The table lists work function and mean nearest-neighbour distance for 14 films with (0001) faces, calculated with PBEsol in the unnamed code.

```
crystal               crystal structure                     film  work function (eV)  mean nearest-neighbour distance (Å)
BaMo3Te3(0001)                   P6_3/m                   11.4 Å                 3.3                               2.7915
Lu(0001)                              –  13 Å, Lu at the surface                 3.4                               3.3096
Th2Zn3Cd3(0001)                       –  10 Å, Zn at the surface                 3.4                               2.8562
Ba3Sr2Mo15Te15(0001)                  –  11 Å, Sr at the surface                 3.5                               2.7845
Ti3Ga(0001)                    P6_3/mmc                   20.7 Å                 4.2                               2.7500
TaAlGe(0001)                          –   9 Å, Al at the surface                 4.3                               2.6365
Pt2Si3(0001)                   P6_3/mmc                    6.0 Å                 4.3                               2.4001
MoSiSn(0001)                     P3_212                    9.3 Å                 4.4                               2.5573
Ga3Pt2(0001)                      P-3m1                   10.5 Å                 4.4                               2.5565
TaGe2(0001)                           –   9 Å, Ge at the surface                 4.4                               2.6075
Cu3Sn(0001)                    P6_3/mmc                    8.5 Å                 4.5                               2.5966
Ti(0001)                            hcp                    9.2 Å                 4.5                               2.7057
HfNi3(0001)                        R-3m                   19.0 Å                 4.6                               2.5147
Co(0001)                            hcp                   17.9 Å                 5.2                               2.4129
```

Of all entries, Co(0001) shows the largest work function (5.2 eV) and BaMo3Te3(0001) the smallest (3.3 eV). Where the work function is larger, the mean nearest-neighbour distance is usually smaller.

The tendency does not hold for Cu3Sn(0001) compared with Pt2Si3(0001). With work function values of 4.5 eV and 4.3 eV, their mean nearest-neighbour distances are 2.5966 Å and 2.4001 Å, so the mean nearest-neighbour distance of Cu3Sn(0001) is larger. Ti(0001) and MoSiSn(0001) also depart from the tendency. Ti(0001) has the larger work function, 4.5 eV compared with 4.4 eV, but its mean nearest-neighbour distance of 2.7057 Å is larger than the 2.5573 Å of MoSiSn(0001). Averaged over the 3 entries that contain molybdenum, the work function is 3.7 eV, compared with 4.3 eV for the rest.